# Germanium vacancies in crystals that contain germanium and their outward shift of the neighbours and maximum shift of a host atom

Below you'll find 12 germanium vacancies in crystals that contain germanium with their outward shift of the neighbours and maximum shift of a host atom. These are calculated values. The method was PBE, run in GPAW 26.7.0.

```
crystal    crystal structure                                       defect  mean outward shift of neighbours (Å)  max. shift of a host atom (Å)
Ge3N4                 P6_3/m                 Ge vacancy, cell of 27 atoms                                 0.015                           0.37
Ge7Sn                  I-42m   Ge vacancy (site 3 of 3), cell of 31 atoms                                -0.434                           0.44
AlGeAsSe              P4/mmm                 Ge vacancy, cell of 31 atoms                                 0.027                           0.17
SiGe             zinc blende                 Ge vacancy, cell of 53 atoms                                -0.212                           0.21
GeO2                I4_1/amd                 Ge vacancy, cell of 29 atoms                                 0.168                           0.39
Si2Ge                     Pm   Ge vacancy (site 4 of 4), cell of 23 atoms                                -0.070                           0.29
Si6Ge5Sn                P3m1   Ge vacancy (site 1 of 5), cell of 35 atoms                                -0.312                           0.33
GeC3                   P-4m2                 Ge vacancy, cell of 31 atoms                                -0.215                           0.41
SiGeO4                  Cmmm                 Ge vacancy, cell of 23 atoms                                 0.076                           0.13
Ge2SnPb2C               P3m1  Ge vacancy (next to 4 Pb), cell of 23 atoms                                -0.390                           0.46
SiGe4                   R-3m   Ge vacancy (site 1 of 4), cell of 29 atoms                                -0.608                           2.21
Si5Ge7                    Cm   Ge vacancy (site 7 of 7), cell of 23 atoms                                -0.164                           0.31
```

The Ge vacancy in GeO2 has the largest outward shift of the neighbours in the table, at 0.168 Å. The Ge vacancy in SiGe4 has the smallest, at -0.608 Å. Crystals with a larger outward shift of the neighbours mostly have a smaller maximum shift of a host atom. It is a tendency, not a strict rule. The Ge vacancy in GeO2 and the Ge vacancy in SiGe go against this. The Ge vacancy in GeO2 has the larger outward shift of the neighbours, 0.168 Å against -0.212 Å. Yet its maximum shift of a host atom is larger, 0.39 Å against 0.21 Å. Averaged over the 3 crystals that contain tin, the outward shift of the neighbours is -0.379 Å. For the rest it is -0.109 Å.